### Worked example: ionisation energy, minimum direct gap and electron affinity of films that contain selenium

For this exercise, 9 films that contain selenium were calculated with TPSS in VASP, and the table gives their ionisation energy, minimum direct gap and electron affinity. The atomic positions and cell shapes come from an earlier relaxation with r2SCAN.

<table>
<tr><th>crystal</th><th>crystal structure</th><th>film</th><th>ionisation energy (eV)</th><th>minimum direct gap (eV)</th><th>electron affinity (eV)</th></tr>
<tr><td>GaAgSe2(110)</td><td>I-42d</td><td>8.4 Å</td><td>5.716</td><td>1.63</td><td>4.1</td></tr>
<tr><td>MgZn2Se3(010)</td><td>Imm2</td><td>12.2 Å</td><td>6.087</td><td>2.22</td><td>3.9</td></tr>
<tr><td>Cd2TeSe(11-20)</td><td>P3m1</td><td>6.7 Å</td><td>5.628</td><td>1.88</td><td>3.7</td></tr>
<tr><td>CuBiSeO(100)</td><td>P4/nmm</td><td>7.8 Å</td><td>4.173</td><td>0.58</td><td>3.6</td></tr>
<tr><td>ZnSe(110)</td><td>zinc blende</td><td>8.0 Å</td><td>5.735</td><td>2.12</td><td>3.6</td></tr>
<tr><td>Zn3SeS2(11-20)</td><td>P3m1</td><td>5.8 Å</td><td>5.899</td><td>2.52</td><td>3.5</td></tr>
<tr><td>Mg2SeS(100)</td><td>Pmmn</td><td>7.5 Å</td><td>5.210</td><td>1.86</td><td>3.3</td></tr>
<tr><td>LaSeF(11-20)</td><td>P6_3/mmc</td><td>8.4 Å</td><td>4.987</td><td>2.15</td><td>2.8</td></tr>
<tr><td>Pb5Se2S3(010)</td><td>Immm</td><td>6.1 Å</td><td>4.406</td><td>1.61</td><td>2.8</td></tr>
</table>

If we order the crystals by ionisation energy, the minimum direct gap mostly increases along the list as well. A case that runs against it is GaAgSe2(110), whose ionisation energy of 5.716 eV exceeds the 4.987 eV of LaSeF(11-20), while its minimum direct gap of 1.63 eV is smaller than the value for LaSeF(11-20), 2.15 eV. The ionisation energy ranges from 4.173 eV for CuBiSeO(100) up to 6.087 eV for MgZn2Se3(010).